Table of maximum gap near the Fermi level and defect formation energy for point defects in crystals that contain sulfur

Below are 12 point defects in crystals that contain sulfur with their maximum gap near the Fermi level and defect formation energy. All values were calculated with PBE+D3(BJ) using GPAW 26.7.0.

| crystal | crystal structure | defect | max. gap near the Fermi level (eV) | defect formation energy (eV) |
|---|---|---|---|---|
| ZnCdP2S6 | C2 | S interstitial, cell of 31 atoms | 1.58 | 1.67 |
| ZrSnS4 | P3m1 | Zr vacancy, cell of 23 atoms | 1.11 | 6.76 |
| HfSeS | P3m1 | S vacancy, +1.5% biaxial strain in the (0001) plane, cell of 26 atoms | 1.00 | 4.14 |
| Sb4Se3SI4 | Pm | Sb vacancy (site 2 of 4), cell of 23 atoms | 0.93 | 2.62 |
| ZrHfS4 | P2/m | Hf-on-Zr antisite, cell of 24 atoms | 0.74 | -0.04 |
| WSeS | P-6m2 | Se vacancy, cell of 23 atoms | 0.69 | 2.89 |
| Ga2SeS | P6_3mc | Se vacancy, −1.5% biaxial strain in the (0001) plane, cell of 31 atoms | 0.54 | 2.38 |
| Sn2SeS3 | P3m1 | S vacancy (site 2 of 6), cell of 35 atoms | 0.47 | 1.59 |
| W2SeS3 | P3m1 | Se-on-W antisite (next to 3 S and 3 Se), cell of 24 atoms | 0.46 | 5.75 |
| Zr2Sn2Se5S3 | Cm | S-on-Se antisite (site 1 of 5), cell of 24 atoms | 0.40 | -0.29 |
| Zr2SeS3 | P-3m1 | Zr vacancy (site 2 of 3), cell of 35 atoms | 0.37 | 7.17 |
| Mo2SeS3 | P3m1 | O interstitial, cell of 25 atoms | 0.35 | 1.53 |

Maximum gap near the Fermi level ranges from 0.35 eV for the O interstitial in Mo2SeS3 to 1.58 eV for the S interstitial in ZnCdP2S6. In this table, maximum gap near the Fermi level and defect formation energy show no clear relation. Mean maximum gap near the Fermi level: 0.58 eV for the 9 crystals that contain selenium, 1.14 eV for the rest.